Table of distance to the site's neighbours, change in volume per atom and density of states near the Fermi level for point defects in crystals that contain aluminium

The data set covers 7 point defects in crystals that contain aluminium. Their distance to the site's neighbours, change in volume per atom and density of states near the Fermi level are computed values, from PBEsol calculations run in VASP.

```
crystal   crystal structure                      defect  mean distance to neighbours (Å)  change in volume (%)  DOS within 0.4 eV of the Fermi level (states/eV per atom)
Zr4Al2CN              P-3m1   H-doped, cell of 32 atoms                            2.353                  -0.7                                                       0.46
Al2PtRu             Heusler  Cu-doped, cell of 32 atoms                            2.554                  -0.4                                                       0.32
Al2CuPt2               P3m1  Li-doped, cell of 30 atoms                            2.599                  -0.6                                                       0.40
SrAl4                I4/mmm                    2.78% Ge                            2.629                  -0.3                                                       0.31
Zn2Al3                 Immm  Hg-doped, cell of 35 atoms                            2.881                   1.5                                                       0.35
Li9Al4                 C2/m  Hg-doped, cell of 26 atoms                            2.935                   0.3                                                       0.29
Mg2Al5               I4/mmm  Hg-doped, cell of 35 atoms                            2.971                   0.0                                                       0.38
```

Across the set, change in volume per atom ranges from -0.7 % for H-doped Zr4Al2CN to 1.5 % for Hg-doped Zn2Al3. On the whole, distance to the site's neighbours and change in volume per atom rise together: where the distance to the site's neighbours is larger, the change in volume per atom tends to be larger as well. The trend does not hold for Hg-doped Mg2Al5 and Hg-doped Zn2Al3. Although Hg-doped Mg2Al5 has the larger distance to the site's neighbours of the two (2.971 Å versus 2.881 Å), its change in volume per atom of 0.0 % is smaller than that of Hg-doped Zn2Al3 (1.5 %).